Crystals that contain magnesium: density and volume per atom

For 14 crystals that contain magnesium, the density and volume per atom were calculated with PBE in VASP and are given in the table. Unlike the other columns, the mean atomic mass needs no calculation beyond the formula.

<table>
<tr><th>crystal</th><th>structure</th><th>density (g/cm³)</th><th>volume per atom (Å³)</th><th>mean atomic mass (u)</th></tr>
<tr><td>MgS</td><td>Pm-3n</td><td>1.7</td><td>28.31</td><td>28</td></tr>
<tr><td>MgO</td><td>P4_132</td><td>1.7</td><td>19.55</td><td>20</td></tr>
<tr><td>MgS</td><td>P4_2/mnm</td><td>1.9</td><td>24.06</td><td>28</td></tr>
<tr><td>Mg4Se</td><td>P1</td><td>2.2</td><td>26.74</td><td>35</td></tr>
<tr><td>CsMg3</td><td>Cu3Au type</td><td>2.2</td><td>38.20</td><td>51</td></tr>
<tr><td>Mg3ZnS4</td><td>P1</td><td>3.1</td><td>17.61</td><td>33</td></tr>
<tr><td>MgZn2O3</td><td>P6mm</td><td>3.2</td><td>17.58</td><td>34</td></tr>
<tr><td>MgZn5S6</td><td>P3m1</td><td>3.6</td><td>20.65</td><td>45</td></tr>
<tr><td>MgCd2S3</td><td>P6/mmm</td><td>3.8</td><td>25.03</td><td>58</td></tr>
<tr><td>MgI</td><td>Fd-3m</td><td>3.8</td><td>32.88</td><td>76</td></tr>
<tr><td>Mg3CdTe4</td><td>P-4m2</td><td>4.1</td><td>34.89</td><td>87</td></tr>
<tr><td>MgSnO2</td><td>R-3m</td><td>5.7</td><td>12.86</td><td>44</td></tr>
<tr><td>MgCd2TeSe2</td><td>P6/mmm</td><td>6.1</td><td>24.24</td><td>89</td></tr>
<tr><td>MgHf2O</td><td>P4mm</td><td>7.5</td><td>22.01</td><td>99</td></tr>
</table>

On the whole, sorting by mean atomic mass also sorts by density, with some departures. The tendency fails for CsMg3 and MgZn2O3. Although CsMg3 has the higher mean atomic mass (51 u against 34 u), its density is lower (2.2 g/cm³ against 3.2 g/cm³). Density is mean atomic mass over volume per atom. For CsMg3 the heavier atoms are outweighed by the larger volume per atom (38.20 Å³ against 17.58 Å³), so CsMg3 is less dense than MgZn2O3.